### Distance to the site's neighbours and change in volume per atom of point defects in crystals that contain selenium

Here you find 11 point defects in crystals that contain selenium, each with its distance to the site's neighbours and change in volume per atom. These numbers come from PBE calculations run in CP2K 2026.2.

| crystal | crystal structure | defect | mean distance to neighbours (Å) | change in volume (%) |
|---|---|---|---|---|
| SnPb4Se5 | R-3m | 20% Bi | 3.33 | 3.56 |
| Ti6SeS5 | P-6m2 | 5% Te | 2.72 | 2.28 |
| Sn4Se3S5 | R3m | 12.5% Sb | 2.73 | 0.14 |
| SnSeS | Imma | Sb-doped, cell of 24 atoms | 2.71 | -0.02 |
| Cd3SeS2 | P3m1 | 16.7% As | 2.63 | -0.10 |
| Sn3Te2Se | P-3m1 | As-doped, −0.75% biaxial strain in the (0001) plane, cell of 24 atoms | 2.97 | -0.22 |
| Zn4CdSe5 | R3m | 20% As | 2.51 | -0.33 |
| Pb2SeS | R-3m | 25% P, +1.5% biaxial strain in the (0001) plane | 2.96 | -0.86 |
| Cd2TeSe | P-4m2 | V-doped, cell of 32 atoms | 2.63 | -0.87 |
| Zr2SeC | R-3m | W-doped, cell of 28 atoms | 2.14 | -1.16 |
| HgCdSe2 | P-4m2 | Cu-doped, +0.5% biaxial strain in the (001) plane, cell of 32 atoms | 2.46 | -2.06 |

In most cases, the crystal with the larger distance to the site's neighbours also has the larger change in volume per atom. As-doped Sn3Te2Se and Ti6SeS5 with 5% Te go against this tendency. With a distance to the site's neighbours of 2.97 Å, As-doped Sn3Te2Se is above Ti6SeS5 with 5% Te (2.72 Å), while the change in volume per atom of As-doped Sn3Te2Se, -0.22 %, is smaller than that of Ti6SeS5 with 5% Te, 2.28 %. Pb2SeS with 25% P and Sb-doped SnSeS form a further exception: Pb2SeS with 25% P has the larger distance to the site's neighbours of the two (2.96 Å against 2.71 Å), but its change in volume per atom is smaller than that of Sb-doped SnSeS (-0.86 % against -0.02 %). The distance to the site's neighbours is almost equal for Ti6SeS5 with 5% Te (2.72 Å) and Sb-doped SnSeS (2.71 Å). Their change in volume per atom differs clearly, with 2.28 % against -0.02 %.